## Table of crystals of space group C2 with volume per atom and density

Here are 14 crystals of space group C2 with their volume per atom and density. These values come from CHGNet 0.3.0 calculations run in the chgnet package. The mean atomic mass is listed for reference. It is fixed by the composition, not computed.

| crystal | volume per atom (Å³) | density (g/cm³) | mean atomic mass (u) |
|---|---|---|---|
| ScTaGe2Pb2 | 21.860 | 9.945 | 130.93 |
| HfTiO4 | 13.036 | 6.165 | 48.39 |
| Ga2In2SbAs2P | 27.006 | 5.162 | 83.96 |
| Sn2TeS3 | 31.560 | 4.044 | 76.87 |
| MgGa2Se2S2 | 24.743 | 3.699 | 55.12 |
| SiSnSe2S2 | 27.793 | 3.673 | 61.48 |
| SiGe3O8 | 15.150 | 3.416 | 31.16 |
| Si2SnCO8 | 12.834 | 3.395 | 26.24 |
| Si2GeO6 | 13.828 | 2.999 | 24.98 |
| V5O12 | 14.921 | 2.924 | 26.28 |
| GeO2 | 19.843 | 2.918 | 34.88 |
| Al3As2PO12 | 14.735 | 2.841 | 25.21 |
| ZrTi2O6 | 21.790 | 2.396 | 31.44 |
| TiO2 | 25.415 | 1.739 | 26.62 |

As a rough rule, crystals with a larger volume per atom here also tend to have a higher mean atomic mass, though not in every case. Compare TiO2 with HfTiO4. Although TiO2 has the larger volume per atom, 25.415 Å³ against 13.036 Å³, its mean atomic mass of 26.62 u is lower than that of HfTiO4, 48.39 u. Compare ScTaGe2Pb2 and ZrTi2O6. Their volume per atom is almost equal, 21.860 Å³ and 21.790 Å³, while the mean atomic mass is 130.93 u for ScTaGe2Pb2 and 31.44 u for ZrTi2O6. Averaged over the 3 crystals that contain sulfur, the volume per atom comes to 28.032 Å³, compared with 18.220 Å³ for the remaining ones. If you sort by volume per atom, Sn2TeS3 comes out on top with 31.560 Å³ and Si2SnCO8 at the bottom with 12.834 Å³.